Results for crystals of space group P4/mmm that contain bismuth: mean nearest-neighbour distance, density, band gap and formation energy

Below are the mean nearest-neighbour distance, density, band gap and formation energy of 6 crystals of space group P4/mmm that contain bismuth. All values come from PBE calculations run in Quantum ESPRESSO. With PBE, calculated band gaps usually fall below the measured ones. With PBE, densities usually come out slightly too low, because the calculated volumes are slightly larger than measured.

```
crystal	mean nearest-neighbour distance (Å)	density (g/cm³)	band gap (eV)	formation energy (eV/atom)
BiSb	3.191	8.37	0.000	0.080
GaTlBi2	3.416	9.72	0.000	0.066
InTlBi2	3.467	9.79	0.000	0.021
LiTi2BiO6	2.088	5.76	2.022	-2.336
LiZr2BiO6	2.225	5.82	1.856	-2.384
LiHf2BiO6	2.211	8.01	1.929	-2.521
```

In general, a larger mean nearest-neighbour distance goes with a smaller band gap in this table.